**Crystals that contain antimony compared by formation energy, volume per atom and density**

Calculations with BEEF-vdW in VASP give the formation energy, volume per atom and density of the 14 crystals that contain antimony collected in the table. Unlike the other columns, the mean atomic mass was not calculated but taken from the formula.

| crystal | formation energy (eV/atom) | volume per atom (Å³) | mean atomic mass (u) | density (g/cm³) |
|---|---|---|---|---|
| LuSbO4 (I4_1/a) | -2.371 | 12.66 | 60.1 | 7.886 |
| Al2SbAs (P-6m2) | -0.042 | 21.33 | 62.7 | 4.879 |
| Ga8Sb7P (P3m1) | -0.166 | 29.26 | 90.1 | 5.112 |
| Ti2FeCoSb2 (R3m) | -0.443 | 17.43 | 75.7 | 7.208 |
| Ti2MnCoSb2 (R3m) | -0.352 | 18.01 | 75.5 | 6.964 |
| Sb2SeO2 (I4/mmm) | -0.889 | 17.70 | 70.9 | 6.651 |
| AlGaIn2Sb4 (P-4m2) | -0.116 | 33.90 | 101.7 | 4.980 |
| NaBeSb (P6_3/mmc) | -0.148 | 23.59 | 51.3 | 3.608 |
| Si3Sb4 (P6_3/m) | 0.423 | 33.40 | 81.6 | 4.058 |
| AlIn4Sb5 (R3m) | -0.103 | 35.93 | 109.5 | 5.060 |
| Ga5Sb2As3 (Imm2) | -0.259 | 26.61 | 81.7 | 5.098 |
| Ga4SbP3 (P6_3mc) | -0.310 | 23.13 | 61.7 | 4.430 |
| In2SbAs (P-6m2) | 0.049 | 27.51 | 106.6 | 6.434 |
| In5Sb2As3 (Imm2) | -0.165 | 32.98 | 104.2 | 5.249 |

There is a tendency for formation energy and volume per atom to go together: a higher formation energy generally comes with a larger volume per atom. The tendency has exceptions. One is Al2SbAs, which has a higher formation energy than Ga8Sb7P (-0.042 eV/atom against -0.166 eV/atom) but a volume per atom of 21.33 Å³, smaller than the 29.26 Å³ of Ga8Sb7P. The mean volume per atom is 32.58 Å³ for the 4 crystals that contain indium and 22.31 Å³ for the rest of the table. Looking down the column for volume per atom, we find the largest value for AlIn4Sb5 (35.93 Å³) and the smallest for LuSbO4 (12.66 Å³).